Here you find 13 crystals of three elements, each with its density, shear modulus and bulk modulus. These numbers come from PBEsol calculations run in the unnamed code.

```
crystal	structure	density (g/cm³)	shear modulus (GPa)	bulk modulus (GPa)
Nb2RuC	P6_3/mmc	9.16	86.2	257
Ta2AlRu3	P4/mmm	12.99	89.5	254
Zr3CN2	P6_322	7.17	156.8	252
ThRu3B2	P6/mmm	11.64	108.9	250
Fe2PdPt5	I4/mmm	17.33	90.8	246
Nb2CuRu	Cmmm	9.69	62.2	218
Hf2InN	P6_3/mmc	12.29	96.7	157
InAu2Pd	P3m1	14.60	24.7	135
Li7TaO6	R3	4.22	60.3	99
CdPb3S4	Pm-3m	7.37	31.7	63
In2AsP	Pm	5.21	28.7	60
BaNbSb2	I4/mmm	6.80	30.2	59
Ba5SeS4	C2/m	4.58	25.2	45
```

The highest bulk modulus in the table belongs to Nb2RuC, with 257 GPa, and the lowest to Ba5SeS4, with 45 GPa. On the whole, a higher shear modulus tends to come with a higher bulk modulus. An exception: ThRu3B2 has a shear modulus of 108.9 GPa and Nb2RuC one of 86.2 GPa, so the shear modulus of ThRu3B2 is higher. Even so, the bulk modulus of ThRu3B2 (250 GPa) is lower than that of Nb2RuC (257 GPa). If you take only the 4 crystals that contain ruthenium, the mean bulk modulus is 245 GPa, compared with 124 GPa for the rest.